### Minimum direct gap and static permittivity of crystals that contain tantalum

The values in the following table, the minimum direct gap and static permittivity of 11 crystals that contain tantalum, were obtained from PBEsol calculations in VASP. The calculations treat all candidates alike, but they do not show whether each can be made, and some of these crystals are purely hypothetical.

| crystal | structure | minimum direct gap (eV) | static relative permittivity |
|---|---|---|---|
| ScTaPb2O6 | Amm2 | 2.7 | 52.40 |
| TaAlO4 | Pbcn | 3.4 | 31.16 |
| Sr2TaAlO6 | Fm-3m | 3.6 | 24.82 |
| LaTaSi2O8 | I-4m2 | 3.2 | 14.88 |
| Ta2CdO6 | C2/m | 3.7 | 14.84 |
| YTaGe2O8 | I-4m2 | 3.7 | 14.61 |
| ScTaSi2O8 | I-4m2 | 3.9 | 13.48 |
| Ta2NbSbO10 | Pm | 2.2 | 13.00 |
| KLiTa2O6 | C2 | 4.3 | 12.56 |
| YTaSi2O8 | I-4m2 | 3.6 | 12.55 |
| TaCu3Se2S2 | Cmm2 | 2.1 | 7.19 |

For these crystals, there is no evident connection between the static permittivity and the minimum direct gap. The static permittivity follows no steady trend along ScTaSi2O8 13.48, YTaSi2O8 12.55, LaTaSi2O8 14.88, although only one element changes, down its group.